**Calculated band gaps of crystals of space group Cm that contain carbon**

The following table collects band gaps for 6 crystals of space group Cm that contain carbon. These are calculated values, obtained with WC using Quantum ESPRESSO 7.5. These calculations start from structures that had been relaxed with r2SCAN, not with the method used for the values themselves. The mean atomic mass in the table is not a result of the calculations. It follows directly from the formula.

| crystal | mean atomic mass (u) | band gap (eV) |
|---|---|---|
| Ge5SnC6 | 46.2 | 1.314 |
| Si2Ge3SnC6 | 38.7 | 1.083 |
| Si5SnC6 | 27.6 | 0.835 |
| SiPb2C | 113.6 | 0.000 |
| Hf2TaNbWC5 | 87.5 | 0.000 |
| SiGe2C | 46.3 | 0.000 |

If we take the 3 crystals that contain tin, their mean band gap is 1.077 eV. For the remaining crystals it is 0.000 eV. If we compare the band gap with the mean atomic mass, we see a general tendency for a larger band gap to come with a lower mean atomic mass. Ge5SnC6 and Si5SnC6 are one example that goes against this tendency. Ge5SnC6 has the larger band gap (1.314 eV against 0.835 eV), but its mean atomic mass is higher: 46.2 u against 27.6 u. As a rule, WC underestimates band gaps compared with measurement.